Calculated values of electron affinity and band gap for 13 films that contain oxygen are collected in the table. The calculations used AM05 in SIESTA. All structures come from an earlier relaxation with r2SCAN, a different method.

| crystal | crystal structure | film | electron affinity (eV) | band gap (eV) |
|---|---|---|---|---|
| WO3(11-20) | P6/mmm | 12.4 Å | 6.273 | 0.558 |
| Ta2O5(010) | Pmmn | 13.0 Å | 4.534 | 0.881 |
| GeSnO4(100) | I-4m2 | 5.8 Å | 4.955 | 1.175 |
| SiO2(001) | C2/c | 13.7 Å | 4.699 | 1.994 |
| Zn3SO2(110) | Cmc2_1 | 5.1 Å | 3.913 | 2.254 |
| TiGeO4(001) | P2_1/c | 4.9 Å | 4.454 | 2.285 |
| Ba2YNbO6(110) | Fm-3m | 5.9 Å | 1.949 | 2.767 |
| LiNbO3(11-20) | R3c | 7.7 Å | 4.091 | 2.888 |
| SiGeO4(001) | P2_1/c | 7.0 Å | 3.964 | 2.913 |
| LaLuO3(11-20) | P3m1 | 3.7 Å | 0.904 | 3.330 |
| ZrTiO4(010) | P2_1/m | 7.7 Å | 3.487 | 3.721 |
| Y2Si2O7(010) | P2_1/c | 5.4 Å | 1.974 | 3.885 |
| LiBO2(010) | P2_1/c | 4.4 Å | 1.893 | 5.660 |

In most cases, the band gap is smaller where the electron affinity is larger. Against the trend, the band gap of LiNbO3(11-20) (2.888 eV) is larger than that of Zn3SO2(110) (2.254 eV), even though the electron affinity of LiNbO3(11-20) is larger, 4.091 eV against 3.913 eV.